The table holds 10 crystals that contain gallium. It lists their band gaps. Quantum ESPRESSO was used to compute these with rVV10. The geometry of each crystal was first relaxed with PBE+D3(BJ). The mean atomic mass does not come from the calculations. The formula fixes it.

```
crystal,mean atomic mass (u),band gap (eV)
GaSe (rock salt),74,0.0
Ga4TeSeS2 (P3m1),69,0.2
ScGaCl6 (R3),41,3.1
GaInSe2 (R3m),86,0.2
Ga3Se3N (P-62m),66,1.0
GaInSeS (P-6m2),74,0.5
GaSe (R3m),74,0.6
GaSbTe3 (R3m),115,0.0
Ga3InTe4 (P3m1),104,0.0
AlGa2B3N6 (Amm2),24,2.4
```

The mean band gap is 0.1 eV for the 3 crystals that contain tellurium. It is 1.1 eV for the others. The band gap mostly falls as the mean atomic mass grows. A few crystals may break this pattern. GaInSe2 and GaSe (rock salt) go against this tendency. GaInSe2 has the higher mean atomic mass, 86 u against 74 u. Yet its band gap is larger, 0.2 eV against 0.0 eV. These results do not tell us whether every crystal here can be made. Some of them exist only on paper.